**Crystals of the WC type compared by volume per atom, elastic constant C33 and lattice parameter c**

Below are 7 crystals of the WC type with their volume per atom, elastic constant C33 and lattice parameter c, as calculated using UPET with PET-OMAD-S.

```
crystal	volume per atom (Å³)	C33 (GPa)	c (Å)
CuPt	13.4	327.7	4.277
ZrS	17.3	289.0	3.427
MoN	9.9	567.8	2.828
ZrTe	23.4	210.5	3.857
ZrSe	19.4	241.6	3.605
VN	8.3	818.2	2.621
LiPd	13.5	145.7	4.142
```

Of all entries, ZrTe has the largest volume per atom at 23.4 Å³, while VN has the smallest at 8.3 Å³. Where elastic constant C33 is higher, volume per atom is usually smaller.

One exception: ZrSe has the higher elastic constant C33 (241.6 GPa against 145.7 GPa for LiPd), yet its volume per atom (19.4 Å³) is larger than that of LiPd (13.5 Å³). Along the series ZrS 17.3 Å³, ZrSe 19.4 Å³, ZrTe 23.4 Å³, one element moves down its group and the volume per atom rises at each step. The 3 crystals that contain zirconium have a mean volume per atom of 20.0 Å³. The others average 11.3 Å³.